## Comparison of mean nearest-neighbour distance and surface energy across films with (111) faces that contain nickel

The table below lists the mean nearest-neighbour distance and surface energy of 6 films with (111) faces that contain nickel, all calculated with PBEsol in GPAW 26.7.0.

```
crystal	crystal structure	film	mean nearest-neighbour distance (Å)	surface energy (J/m²)
NiSi2(111)	fluorite	18.7 Å	2.32	1.227
Ni(111)	fcc	10.0 Å	2.43	2.287
MnNi3(111)	Cu3Au type	6.1 Å	2.46	2.457
AlNi3(111)	Cu3Au type	6.1 Å	2.46	2.185
Fe3Ni(111)	Cu3Au type	8.0 Å	2.47	2.559
NiAu3(111)	Cu3Au type	9.2 Å	2.73	1.143
```

The mean nearest-neighbour distance is largest for NiAu3(111) and smallest for NiSi2(111), at 2.73 Å and 2.32 Å respectively. There is no clear trend linking the surface energy to the mean nearest-neighbour distance in this set.